# Calculated values of ionisation energy and minimum direct gap for films that contain oxygen

The table lists the ionisation energy and minimum direct gap of 8 films that contain oxygen, calculated with HSE06 in the unnamed plane-wave code. The geometries used here were taken from earlier relaxations with r2SCAN.

| crystal | crystal structure | film | ionisation energy (eV) | minimum direct gap (eV) |
|---|---|---|---|---|
| LuVO4(110) | I4_1/amd | 10.0 Å | 8.7 | 4.24 |
| HfO2(110) | P4_2/mnm | 13.8 Å | 8.4 | 5.48 |
| ZrTiO4(100) | Pmma | 3.9 Å | 8.1 | 4.87 |
| NbVO5(010) | Cm | 9.2 Å | 7.8 | 3.37 |
| Li2MgZrO4(100) | I-4m2 | 6.3 Å | 6.0 | 4.55 |
| KLaTiO4(100) | P4/nmm | 9.5 Å | 5.3 | 4.22 |
| Th2CeO6(001) | Immm | 11.7 Å | 5.3 | 3.33 |
| LiNbO2(11-20) | P6_3/mmc | 5.7 Å | 3.0 | 0.67 |

With 5.48 eV, HfO2(110) showed the largest minimum direct gap of all entries. At the other end, the minimum direct gap of LiNbO2(11-20) was 0.67 eV. In most cases, a larger minimum direct gap was accompanied by a higher ionisation energy. An exception was ZrTiO4(100), whose minimum direct gap of 4.87 eV exceeded the 4.24 eV of LuVO4(110), while its ionisation energy of 8.1 eV was lower than the 8.7 eV of LuVO4(110).